This section collects band gaps for 11 crystals of two elements. The values are results of PBEsol calculations carried out with Quantum ESPRESSO 7.5. The geometries were taken from an earlier relaxation with PBE+D3(BJ). Note on the table: the mean atomic mass follows from the formula and is not an output of the calculations.

```
crystal  structure  mean atomic mass (u)  band gap (eV)
WSe2      P6_3/mmc                   114          0.829
InSe          C2/m                    97          0.517
ZrSe2    CdI2 type                    83          0.000
TaS2      P6_3/mmc                    82          0.000
InS           C2/m                    73          0.703
TiSe2    CdI2 type                    69          0.000
SrO         P4/nmm                    52          3.052
ZrS2      P4_2/nmc                    52          0.708
ZrS2        P2_1/c                    52          0.531
ZrS2      P6_3/mmc                    52          0.000
CuO2          Cmcm                    32          0.000
```

For these crystals, knowing the mean atomic mass says little about the band gap.